### Crystals of space group R-3m and their calculated band gap, effective hole mass and effective electron mass

Listed below are the band gap, effective hole mass and effective electron mass of 8 crystals of space group R-3m. The values were calculated with Quantum ESPRESSO 7.5 at the TPSS level. The crystal structures had been relaxed beforehand with r2SCAN.

```
crystal	band gap (eV)	hole mass (mₑ)	electron mass (mₑ)
Ba2MgB2O6	5.1	1.30	0.490
Ba2CaB2O6	4.6	1.58	0.503
Ba2ZnB2O6	4.0	1.32	0.458
CaCN2	4.0	0.87	0.618
MgCN2	4.0	1.19	0.961
CsICl2	2.4	1.52	1.083
KICl2	2.3	1.37	1.125
RbICl2	2.3	1.38	1.067
```

- In most cases, the band gap is smaller where the effective electron mass is larger.
- This tendency is not followed by Ba2CaB2O6 and Ba2ZnB2O6. Although the effective electron mass of Ba2CaB2O6 is larger (0.503 mₑ against 0.458 mₑ), its band gap of 4.6 eV is larger than the 4.0 eV of Ba2ZnB2O6.
- A mean effective electron mass of 0.484 mₑ is found for the 3 crystals that contain boron, and of 0.971 mₑ for the others.
- The effective electron mass neither rises nor falls consistently in the series KICl2 1.125 mₑ, RbICl2 1.067 mₑ, CsICl2 1.083 mₑ, which differs only in one element taken from successive periods of the same group.